# Computed distance to the site's neighbours and substitution energy for point defects in crystals that contain chlorine

We calculated the distance to the site's neighbours and substitution energy of 8 point defects in crystals that contain chlorine with SevenNet-l3i5+D3(BJ), using SevenNet, and collected the results in this table.

| crystal | crystal structure | defect | mean distance to neighbours (Å) | substitution energy (eV) |
|---|---|---|---|---|
| Cs4ZnCl6 | Im-3m | Br-doped, cell of 33 atoms | 3.52 | 0.18 |
| K2NaCl3 | P-3m1 | Cs-doped, cell of 24 atoms | 3.29 | 0.31 |
| LiBiCl6 | R-3 | Na-doped, cell of 32 atoms | 2.77 | −0.09 |
| CaCl2 | R-3m | S-doped, cell of 48 atoms | 2.67 | 2.60 |
| ZnCl2 | P4_2/nmc | Sb-doped, cell of 24 atoms | 2.66 | 1.99 |
| LaClO | P4/nmm | F-doped, cell of 24 atoms | 2.49 | 0.75 |
| YClO | P4/nmm | N-doped, cell of 24 atoms | 2.24 | 5.17 |
| AlClO | Pmmn | N-doped, cell of 24 atoms | 1.87 | 4.63 |

Among these, N-doped YClO has the highest substitution energy (5.17 eV) and Na-doped LiBiCl6 has the lowest substitution energy (−0.09 eV). There is a general tendency here: the substitution energy is mostly lower where the distance to the site's neighbours is larger. Not every pair fits. The distance to the site's neighbours of S-doped CaCl2 is larger than that of F-doped LaClO (2.67 Å against 2.49 Å), and still the substitution energy of S-doped CaCl2 is higher (2.60 eV against 0.75 eV). For the 3 crystals that contain oxygen, the mean substitution energy comes to 3.52 eV. The remaining crystals average 1.00 eV.